This table gives mean nearest-neighbour distance and minimum optical phonon frequency for 14 crystals of space group Pmmn. They were computed in the unnamed code at the r2SCAN level.

\begin{tabular}{lrr}
\hline
crystal & mean nearest-neighbour distance (Å) & min. optical phonon at Γ (cm⁻¹) \\
\hline
Ag2SiO3 & 1.8313 & 40.08 \\
Nb2O5 & 1.8554 & 39.34 \\
Ag2GeO3 & 1.9110 & 40.17 \\
RuB2 & 1.9314 & 138.42 \\
ScAlN2 & 2.0745 & 122.81 \\
ScGaN2 & 2.1308 & -69.98 \\
HfVN2 & 2.1366 & 138.35 \\
HfTiN2 & 2.1615 & 151.31 \\
TiTaC2 & 2.1850 & 121.26 \\
ScInN2 & 2.2520 & 117.45 \\
YScN2 & 2.3003 & 120.63 \\
CuIr & 2.5828 & 96.26 \\
Cu3Sn & 2.6093 & 92.98 \\
Ag3Sn & 2.9547 & 61.23 \\
\hline
\end{tabular}

The largest mean nearest-neighbour distance in the table belongs to Ag3Sn, at 2.9547 Å, and the smallest to Ag2SiO3, at 1.8313 Å. The mean nearest-neighbour distance and the minimum optical phonon frequency show no clear relation in this table.

Replacing one element with the next heavier one of its group raises the mean nearest-neighbour distance each time: ScAlN2 2.0745 Å, ScGaN2 2.1308 Å, ScInN2 2.2520 Å. At nearly equal mean nearest-neighbour distance, 2.1308 Å for ScGaN2 and 2.1366 Å for HfVN2, the two crystals differ clearly in minimum optical phonon frequency, with -69.98 cm⁻¹ and 138.35 cm⁻¹.

Where the table gives a negative frequency, the mode is imaginary, and the structure in this form is therefore not stable.